The longitudinal speed of sound, bulk modulus and density of crystals that contain indium

This table collects the calculated longitudinal speed of sound, bulk modulus and density of 12 crystals that contain indium. All values come from MACE-MPA-0 calculations carried out in MACE.

| crystal | longitudinal speed of sound (km/s) | bulk modulus (GPa) | density (g/cm³) |
|---|---|---|---|
| YScInN3 (Pmmm) | 7.35 | 176 | 6.1 |
| AlIn3O6 (R32) | 6.43 | 170 | 6.5 |
| Y3ScIn2N6 (Pmmm) | 6.81 | 155 | 6.3 |
| InFe5 (Cmmm) | 5.41 | 151 | 8.2 |
| AlInCdO4 (Imma) | 6.00 | 142 | 6.0 |
| ScInN2 (Pmn2_1) | 5.96 | 121 | 5.1 |
| Sc3InO (Pm-3m) | 5.95 | 93 | 4.9 |
| AlGaIn2Se6 (R3) | 3.80 | 61 | 5.6 |
| In4SbAsN2 (P3m1) | 3.51 | 58 | 6.0 |
| Al2In2SbAs3 (Amm2) | 4.36 | 57 | 4.7 |
| GaIn5As5N (Cm) | 3.97 | 56 | 5.5 |
| Li3In (Fm-3m) | 3.85 | 23 | 3.0 |

- Where the density is higher, the bulk modulus is generally higher too.
- The tendency does not hold for InFe5 and YScInN3. Here the crystal with the higher density, InFe5 (8.2 g/cm³ against 6.1 g/cm³), has the lower bulk modulus (151 GPa against 176 GPa).
- Compare YScInN3 and In4SbAsN2: the density differs little (6.1 g/cm³ against 6.0 g/cm³), while the bulk modulus differs markedly (176 GPa against 58 GPa).
- Of the crystals listed, InFe5 has the highest density (8.2 g/cm³) and Li3In the lowest density (3.0 g/cm³).